### Point defects in crystals that contain selenium: change in volume per atom, density of states near the Fermi level and distance to the site's neighbours

This table covers 11 point defects in crystals that contain selenium. It shows change in volume per atom, density of states near the Fermi level and distance to the site's neighbours. Each value is an r2SCAN+D3(BJ) result from GPAW.

\begin{tabular}{lrrrrr}
\hline
crystal & crystal structure & defect & change in volume (\%) & DOS within 0.4 eV of the Fermi level (states/eV per atom) & mean distance to neighbours (Å) \\
\hline
TaWSe2S2 & P3m1 & 25\% P & -3.2 & 0.237 & 2.299 \\
TaWSeS3 & P3m1 & 16.7\% P & 0.6 & 0.328 & 2.441 \\
TaMoSe2S2 & P-6m2 & P-doped, cell of 24 atoms & 0.1 & 0.400 & 2.447 \\
MoTeSe & Pmn2\_1 & 25\% As & -5.1 & 0.317 & 2.523 \\
NbMoSe4 & P-6m2 & 25\% Cl & -3.0 & 0.020 & 2.530 \\
Ta2Se & P4/nmm & P-doped, cell of 24 atoms & -1.6 & 0.481 & 2.569 \\
PtTeSe & P3m1 & Al-doped, cell of 27 atoms & 1.6 & 0.269 & 2.619 \\
PtSe2 & CdI2 type & Bi-doped, cell of 27 atoms & 6.6 & 0.186 & 2.774 \\
NbSe2 & CdI2 type & 25\% Bi & 10.4 & 0.396 & 2.803 \\
NbWSe2S2 & P-6m2 & 25\% Sb & 3.0 & 0.362 & 2.998 \\
NbWSe4 & P-6m2 & 6.25\% Bi & 1.4 & 0.318 & 3.009 \\
\hline
\end{tabular}

Change in volume per atom spans from -5.1 % for MoTeSe with 25% As to 10.4 % for NbSe2 with 25% Bi. So NbSe2 with 25% Bi has the largest change in volume per atom and MoTeSe with 25% As the smallest change in volume per atom. Crystals with a larger distance to the site's neighbours mostly have a larger change in volume per atom as well. The trend is not strict. Not every crystal fits. NbMoSe4 with 25% Cl has a larger distance to the site's neighbours than TaWSeS3 with 16.7% P (2.530 Å against 2.441 Å), but a smaller change in volume per atom (-3.0 % against 0.6 %).